### Crystals of space group P2_1/m that contain selenium: calculated volume per atom, band gap and lattice parameter b

We consider 12 crystals of space group P2_1/m that contain selenium. Their volume per atom, band gap and lattice parameter b were calculated at the PBE+D3(BJ) level with the unnamed plane-wave code and are listed in the table. Only the mean atomic mass is not a computed quantity here, as it is determined by the formula.

| crystal | volume per atom (Å³) | band gap (eV) | b (Å) | mean atomic mass (u) |
|---|---|---|---|---|
| SiGeSe2S2 | 20.2 | 0.00 | 3.398 | 53.8 |
| VSnSeS3 | 20.4 | 0.00 | 3.472 | 57.5 |
| TaSeS | 20.4 | 0.00 | 3.388 | 97.3 |
| MoTeSe | 22.4 | 0.00 | 3.283 | 100.8 |
| GeSnSe2S2 | 22.4 | 0.37 | 3.639 | 68.9 |
| As2SeSCl2 | 22.9 | 1.28 | 3.658 | 55.3 |
| ZrSe3 | 23.0 | 0.00 | 3.720 | 82.0 |
| Sn2SeS3 | 23.4 | 0.83 | 3.716 | 68.8 |
| As2SeSBr2 | 24.5 | 1.17 | 3.733 | 70.1 |
| Ga3InSe4 | 25.7 | 0.65 | 3.828 | 80.0 |
| BiSbSe3 | 27.3 | 0.00 | 4.083 | 113.5 |
| BiSbTe2Se | 31.0 | 0.15 | 4.261 | 133.0 |

A larger volume per atom is mostly accompanied by a larger lattice parameter b in this set, though not in every case. Compared with SiGeSe2S2, MoTeSe has a larger volume per atom (22.4 Å³ versus 20.2 Å³) but a lattice parameter b that is smaller (3.283 Å versus 3.398 Å), contrary to the general tendency. The 7 crystals that contain sulfur have a mean volume per atom of 22.0 Å³, the others one of 25.9 Å³. Among these crystals, BiSbTe2Se has the largest volume per atom, 31.0 Å³, and SiGeSe2S2 the smallest, 20.2 Å³.